**Crystals that contain tungsten compared by band gap and effective electron mass**

Here we compare 7 crystals that contain tungsten by their band gap and effective electron mass. The values are not measured but calculated, with optB88-vdW in SIESTA. The geometries were not relaxed with the method used here but beforehand with PBE+D3(BJ). The mean atomic mass follows from the formula of each crystal and is not among the calculated results.

| crystal | structure | band gap (eV) | electron mass (mₑ) | mean atomic mass (u) |
|---|---|---|---|---|
| W3MoTe4Se4 | Cm | 0.6 | 0.521 | 122.81 |
| W2TeSe3 | P3m1 | 0.7 | 0.460 | 122.03 |
| WMoTe2Se2 | P-6m2 | 0.4 | 0.739 | 115.49 |
| WSe2 | P6_3/mmc | 0.9 | 0.465 | 113.93 |
| WSeS | P-3m1 | 0.8 | 0.517 | 98.29 |
| W3MoSe2S6 | Cm | 0.8 | 0.587 | 83.15 |
| Cu2WSe2S2 | Cmm2 | 0.9 | 1.009 | 76.14 |

By and large, the mean atomic mass falls as the band gap rises in this table, so that a larger band gap usually means a lower mean atomic mass. Not every pair fits, however. For WSe2 and W3MoSe2S6 the band gap is 0.9 eV and 0.8 eV, and the mean atomic mass is 113.93 u and 83.15 u, so the larger band gap here goes with the higher mean atomic mass. The mean band gap is 0.6 eV for the 3 crystals that contain tellurium and 0.9 eV for the rest of the table.